# Computed electron affinity and ionisation energy for films with (11-20) faces

We calculate the electron affinity and ionisation energy of 7 films with (11-20) faces with PBE, using CP2K, and collect the results in the table below. A relaxation with PBEsol provides the crystal structures used here.

| crystal | crystal structure | film | electron affinity (eV) | ionisation energy (eV) |
|---|---|---|---|---|
| CaMgSi2Ge2(11-20) | R3m | 7.7 Å | 3.9 | 3.97 |
| VAlC2(11-20) | R3m | 4.9 Å | 4.0 | 4.05 |
| ZnCdHgS3(11-20) | P3m1 | 8.0 Å | 4.4 | 5.90 |
| InGaZnO4(11-20) | R3m | 8.3 Å | 4.7 | 6.10 |
| CsBiF6(11-20) | R-3 | 8.0 Å | 6.5 | 9.70 |
| Si3Ge(11-20) | R3m | 5.8 Å, H-capped | 3.2 | 4.81 |
| SiGe2(11-20) | P3m1 | 4.0 Å, H-capped | 2.8 | 4.95 |

A higher ionisation energy largely goes together with a larger electron affinity, though not for every pair of crystals. The tendency does not hold for SiGe2(11-20) and CaMgSi2Ge2(11-20). With an ionisation energy of 4.95 eV, SiGe2(11-20) exceeds CaMgSi2Ge2(11-20) (3.97 eV) in this respect, but its electron affinity of 2.8 eV is smaller than that of CaMgSi2Ge2(11-20), which is 3.9 eV.